**Crystals of three elements: mean nearest-neighbour distance and formation energy**

In the table, 14 crystals of three elements are given with their mean nearest-neighbour distance and formation energy, which were obtained from r2SCAN+rVV10 calculations in VASP.

| crystal | structure | mean nearest-neighbour distance (Å) | formation energy (eV/atom) |
|---|---|---|---|
| Ga2Fe2O5 | P-3m1 | 1.94 | -1.732 |
| HfTiSe4 | C2/m | 2.59 | -1.419 |
| HfPtSe4 | C2/m | 2.57 | -0.910 |
| LaPd2Ge2 | I4/mmm | 2.68 | -0.905 |
| ScHfSb | P4/nmm | 2.95 | -0.768 |
| Al2TeSe | P3m1 | 2.55 | -0.594 |
| Sn2SeS3 | Cm | 2.59 | -0.555 |
| Ge3PbS4 | Pm | 2.45 | -0.406 |
| In4AsP3 | Amm2 | 2.56 | -0.346 |
| PtMoSe4 | C2/m | 2.53 | -0.331 |
| CdPbTe2 | P-6m2 | 2.89 | -0.233 |
| MgHfBi2 | R-3m | 3.00 | -0.144 |
| AgBiTe2 | P4/mmm | 3.08 | -0.075 |
| TiPbC2 | P3m1 | 2.02 | 0.562 |

For TiPbC2, a formation energy of 0.562 eV/atom is calculated, which is the highest in the table. The lowest formation energy is that of Ga2Fe2O5, -1.732 eV/atom. In this table, mean nearest-neighbour distance and formation energy do not appear to be related in any clear way. A mean formation energy of -0.026 eV/atom is found for the 3 crystals that contain lead, compared with -0.707 eV/atom for the rest.